The table below lists the mean nearest-neighbour distances of 8 crystals of space group P-6m2 that contain titanium, calculated with PET-OMat-S in UPET. The mean atomic mass given in the table is not a calculated quantity. It follows directly from the chemical formula.

| crystal | mean nearest-neighbour distance (Å) | mean atomic mass (u) |
|---|---|---|
| ZrTi | 2.9615 | 69.55 |
| Ti7V | 2.8261 | 48.25 |
| TiCo6Mo | 2.4884 | 62.18 |
| Ti4AlPbC2 | 2.3418 | 56.21 |
| Ti4AlSnC2 | 2.3266 | 45.15 |
| Ti4AlGeC2 | 2.2933 | 39.39 |
| Ti4AlSiC2 | 2.2824 | 33.82 |
| Ti2Nb3N5 | 2.2025 | 44.45 |

The mean nearest-neighbour distance ranges from 2.2025 Å for Ti2Nb3N5 to 2.9615 Å for ZrTi. For most pairs of crystals in the table, the one with the higher mean atomic mass also has the larger mean nearest-neighbour distance. TiCo6Mo and Ti7V go against this tendency. TiCo6Mo has the higher mean atomic mass of the two (62.18 u against 48.25 u). Yet its mean nearest-neighbour distance is smaller: 2.4884 Å against 2.8261 Å. In the sequence Ti4AlSiC2 2.2824 Å, Ti4AlGeC2 2.2933 Å, Ti4AlSnC2 2.3266 Å, Ti4AlPbC2 2.3418 Å, only one element changes, descending one group of the periodic table, and each step raises the mean nearest-neighbour distance.